Each row of the table is one of 13 carbon interstitials. The columns give maximum shift of a host atom and density of states near the Fermi level, calculated with PBEsol and the program GPAW.

| crystal | crystal structure | defect | max. shift of a host atom (Å) | DOS within 0.4 eV of the Fermi level (states/eV per atom) |
|---|---|---|---|---|
| Ti2C | Fd-3m | C interstitial, cell of 25 atoms | 0.060 | 0.5 |
| Ti3Al8Mo | Amm2 | C interstitial, cell of 37 atoms | 0.099 | 0.6 |
| MnGa4 | Im-3m | C interstitial, cell of 31 atoms | 0.132 | 0.3 |
| NbAl6W | C2/m | C interstitial, cell of 25 atoms | 0.156 | 0.4 |
| Nb2SnC | P6_3/mmc | C interstitial, cell of 33 atoms | 0.210 | 0.5 |
| YNbSi4 | Amm2 | C interstitial, cell of 31 atoms | 0.233 | 0.4 |
| Be4GaRe | F-43m | C interstitial, cell of 25 atoms | 0.451 | 0.4 |
| Li3Ga2 | R-3m | C interstitial, cell of 36 atoms | 0.468 | 0.2 |
| BaIr2B2 | I4/mmm | C interstitial, cell of 26 atoms | 0.517 | 0.3 |
| Si5C | Imm2 | C interstitial, cell of 31 atoms | 0.680 | 0.1 |
| MoSiC2 | P6_3mc | C interstitial, cell of 33 atoms | 0.689 | 0.4 |
| Ge | Ia-3 | C interstitial, cell of 33 atoms | 0.748 | 0.2 |
| Si3C | P3m1 | C interstitial, cell of 37 atoms | 1.093 | 0.2 |

A tendency appears when we sort by the density of states near the Fermi level. As the density of states near the Fermi level becomes higher, the maximum shift of a host atom mostly becomes smaller. An example against the trend is the C interstitial in YNbSi4 compared with the C interstitial in MnGa4. With 0.4 states/eV per atom against 0.3 states/eV per atom, the C interstitial in YNbSi4 has the higher density of states near the Fermi level. Its maximum shift of a host atom, however, is larger: 0.233 Å against 0.132 Å. Split the table into two groups. The 4 crystals that contain silicon have a mean maximum shift of a host atom of 0.674 Å. The others have a mean of 0.316 Å. For the C interstitial in Si3C the maximum shift of a host atom is 1.093 Å, the largest value in the table. For the C interstitial in Ti2C it is 0.060 Å, the smallest value.